Density, maximum zone-centre phonon frequency without LO shift and volume per atom results for crystals that contain aluminium

The table below lists the density, maximum zone-centre phonon frequency without LO shift and volume per atom of 12 crystals that contain aluminium, calculated with SevenNet-0+D3(BJ) in SevenNet.

| crystal | structure | density (g/cm³) | max. phonon at Γ, no LO shift (cm⁻¹) | volume per atom (Å³) |
|---|---|---|---|---|
| Al2GaInS6 | R3 | 3.91 | 375.00 | 18.28 |
| Sc4AlN5 | R-3m | 4.36 | 749.97 | 10.54 |
| ScAl2GaO6 | Cm | 4.41 | 811.31 | 9.97 |
| ZnAlAsSe | R3m | 4.51 | 303.50 | 22.64 |
| ScAl2InO6 | P2_1/c | 4.69 | 780.52 | 10.96 |
| ScAl2Cu3O6 | C2/m | 4.94 | 705.81 | 10.79 |
| LuAlSi2O7 | C2/m | 5.15 | 1044.97 | 10.84 |
| YAlGaN3 | I4mm | 5.61 | 734.88 | 11.24 |
| AlInCu2O4 | C2/m | 5.77 | 685.97 | 11.97 |
| ScAlIn2O6 | C2/m | 5.89 | 676.69 | 11.20 |
| La2ScAlO6 | C2/m | 6.14 | 709.24 | 12.05 |
| Ba2NbAlO6 | Fm-3m | 6.31 | 748.19 | 12.91 |

The maximum zone-centre phonon frequency without LO shift was highest for LuAlSi2O7 (1044.97 cm⁻¹) and lowest for ZnAlAsSe (303.50 cm⁻¹). As a rule, where the maximum zone-centre phonon frequency without LO shift was higher, the volume per atom was smaller. Ba2NbAlO6 and ScAlIn2O6 went against this trend. Ba2NbAlO6 had the higher maximum zone-centre phonon frequency without LO shift of the two (748.19 cm⁻¹ against 676.69 cm⁻¹), yet its volume per atom was larger: 12.91 Å³ against 11.20 Å³. The mean maximum zone-centre phonon frequency without LO shift was 770.34 cm⁻¹ among the 8 crystals that contain oxygen and 540.84 cm⁻¹ among the rest.